# Crystals of space group P6_322: lattice parameter a, density and formation energy

The table lists the lattice parameter a, density and formation energy of 10 crystals of space group P6_322, which we calculate with PBE in Quantum ESPRESSO 7.5. With PBE, volumes usually come out slightly large, and densities slightly small as a result.

| crystal | a (Å) | density (g/cm³) | formation energy (eV/atom) |
|---|---|---|---|
| Ni3N | 4.61 | 7.97 | 0.04 |
| Cu5W | 4.50 | 10.95 | 0.33 |
| Zr3Se | 6.11 | 6.21 | −0.42 |
| Zr3N | 5.66 | 6.52 | −0.95 |
| Cu5Mo | 4.51 | 9.04 | 0.29 |
| TaCu5 | 4.55 | 10.61 | 0.16 |
| Zr3C | 5.74 | 6.22 | −0.42 |
| Zr3O | 5.65 | 6.67 | −1.39 |
| NbCu5 | 4.56 | 8.69 | 0.16 |
| Zr3S | 5.91 | 5.83 | −0.77 |

The lattice parameter a reaches its maximum for Zr3Se (6.11 Å) and its minimum for Cu5W (4.50 Å). A higher density tends to go with a smaller lattice parameter a in this set.

An exception is Zr3Se, whose density of 6.21 g/cm³ is higher than that of Zr3S (5.83 g/cm³), while its lattice parameter a, 6.11 Å, is larger than that of Zr3S, 5.91 Å. The mean lattice parameter a reaches 5.81 Å among the 5 crystals that contain zirconium and 4.55 Å among the rest.